We consider here 8 crystals of three elements, whose Fermi velocity and density of states near the Fermi level were computed with PBE+D3 in Quantum ESPRESSO 7.5 and are listed in the table that follows. Before these calculations, the structures were relaxed using PBE.

| crystal | structure | mean Fermi velocity (×10⁵ m/s) | DOS within 0.2 eV of the Fermi level (states/eV per atom) |
|---|---|---|---|
| CuSbSe2 | R3m | 3.440 | 0.423 |
| CuSbTe2 | R3m | 3.614 | 0.374 |
| GeSn2C | P-4m2 | 3.724 | 0.186 |
| GePb2C | P-4m2 | 4.378 | 0.336 |
| Si2GeC | P-4m2 | 4.686 | 0.200 |
| InAuP2 | P-4m2 | 6.096 | 0.230 |
| BP2N | Pmm2 | 6.259 | 0.202 |
| BSi2N | Pmm2 | 8.086 | 0.179 |

On the whole, crystals with a higher density of states near the Fermi level have a lower Fermi velocity, though the tendency is not without exceptions. Compare InAuP2 with GeSn2C. With 0.230 states/eV per atom against 0.186 states/eV per atom, InAuP2 has a higher density of states near the Fermi level, yet its Fermi velocity of 6.096 ×10⁵ m/s is higher than the 3.724 ×10⁵ m/s of GeSn2C. Of the crystals in the table, BSi2N has the highest Fermi velocity, at 8.086 ×10⁵ m/s, and CuSbSe2 the lowest, at 3.440 ×10⁵ m/s.